**Table of volume per atom, median optical transition energy and onset of strong absorption for crystals that contain silicon**

For this table I ran VASP with HSE06 on 8 crystals that contain silicon and took their volume per atom, median optical transition energy and onset of strong absorption from the output.

| crystal | structure | volume per atom (Å³) | median optical transition energy (eV) | onset of absorption above 10 per μm (eV) |
|---|---|---|---|---|
| CdCu2SiTe4 | I-4 | 28.400 | 4.71 | 2.1 |
| CdCu2SiTe4 | Aem2 | 28.365 | 4.64 | 2.1 |
| SiGeO4 | I-4 | 15.806 | 14.26 | 7.9 |
| Zn2SiO4 | I-42d | 11.456 | 13.35 | 6.2 |
| FeSi | P2_13 | 10.522 | 4.74 | 2.3 |
| ZnSiN2 | Pna2_1 | 10.307 | 10.65 | 6.2 |
| MgSiO3 | R-3 | 8.728 | 15.62 | 8.8 |
| SiN2 | Pa-3 | 7.192 | 12.64 | 7.9 |

I see a general trend: a higher onset of strong absorption usually comes with a smaller volume per atom. One case that goes against this is SiGeO4 and FeSi: SiGeO4 has the higher onset of strong absorption of the two (7.9 eV against 2.3 eV), yet its volume per atom of 15.806 Å³ is larger than the 10.522 Å³ of FeSi. CdCu2SiTe4 (I-4) comes out on top in volume per atom at 28.400 Å³, while SiN2 sits at the bottom with 7.192 Å³.